For 13 crystals of space group P3m1, the table lists maximum zone-centre phonon frequency without LO shift, volume per atom, minimum optical phonon frequency and formation energy as calculated at the PET-OMat-S level in UPET 0.3.1.

```
crystal     max. phonon at Γ, no LO shift (cm⁻¹)  volume per atom (Å³)  min. optical phonon at Γ (cm⁻¹)  formation energy (eV/atom)
ZnHg2Te2S                                    238                 31.19                             17.7                     −0.2097
In6SbAs5                                     207                 30.77                             25.0                     −0.2026
Pt2RhIr                                      215                 14.98                             49.1                      0.0226
Ga2BSbAs2                                    584                 21.95                             52.6                     −0.0519
NiPtRuSi6                                    359                 14.97                             56.4                     −0.3762
TiSiSnC                                      820                 17.94                             67.1                      0.5574
NiPtGe                                       260                 14.55                             71.1                     −0.2826
HfTi3Al2C2                                   632                 14.71                             74.8                     −0.7116
HfTa2SiC2                                    629                 13.63                             79.3                     −0.6145
Al3InN4                                      800                 11.90                             98.9                     −0.9995
ZrHfVN3                                      535                 10.96                            115.1                     −1.5238
Al3NiAg                                      353                 15.68                            127.0                     −0.3122
VMoC                                         652                 11.77                            199.2                     −0.3520
```

The volume per atom ranges from 10.96 Å³ for ZrHfVN3 to 31.19 Å³ for ZnHg2Te2S. I see a general tendency for the volume per atom to decrease as the minimum optical phonon frequency increases. Al3NiAg and NiPtGe go against this: Al3NiAg has the higher minimum optical phonon frequency of the two (127.0 cm⁻¹ against 71.1 cm⁻¹), yet its volume per atom is larger (15.68 Å³ against 14.55 Å³).